## Electron affinity, ionisation energy and minimum direct gap across films that contain lead

For 8 films that contain lead we have calculated the electron affinity, ionisation energy and minimum direct gap with r2SCAN, and the runs were done in GPAW. The results are tabulated below. The geometries used here come from an earlier relaxation with PBEsol.

```
crystal           crystal structure                     film  electron affinity (eV)  ionisation energy (eV)  minimum direct gap (eV)
PbF2(111)                  fluorite                    3.4 Å                     3.0                   6.915                    4.772
CdPbTe2(11-20)                 R-3m                    4.4 Å                     3.8                   5.064                    1.698
Pb2SeS(100)                  Pmn2_1                    8.6 Å                     3.4                   4.671                    1.360
PbTe(001)                 rock salt                    9.6 Å                     3.6                   4.556                    0.974
PbSe(001)                 rock salt                   15.4 Å                     3.6                   4.494                    0.893
Cd2Pb3Te5(100)                 C2/m                    6.4 Å                     4.5                   4.801                    0.562
SnPb2TeSe2(100)                Immm                    8.7 Å                     3.7                   4.204                    0.457
Ge3Pb2Te5(11-20)                  –  10 Å, Pb at the surface                     3.7                   4.011                    0.367
```

The largest minimum direct gap in the table belongs to PbF2(111) (4.772 eV), and the smallest to Ge3Pb2Te5(11-20) (0.367 eV). Where the ionisation energy is higher, the minimum direct gap is mostly larger as well, though not in every case. It does not hold for Cd2Pb3Te5(100) against PbTe(001): ionisation energy 4.801 eV against 4.556 eV, but minimum direct gap 0.562 eV against 0.974 eV, so the minimum direct gap of Cd2Pb3Te5(100) is smaller. The 5 crystals that contain tellurium have a mean minimum direct gap of 0.812 eV, against 2.342 eV for the others.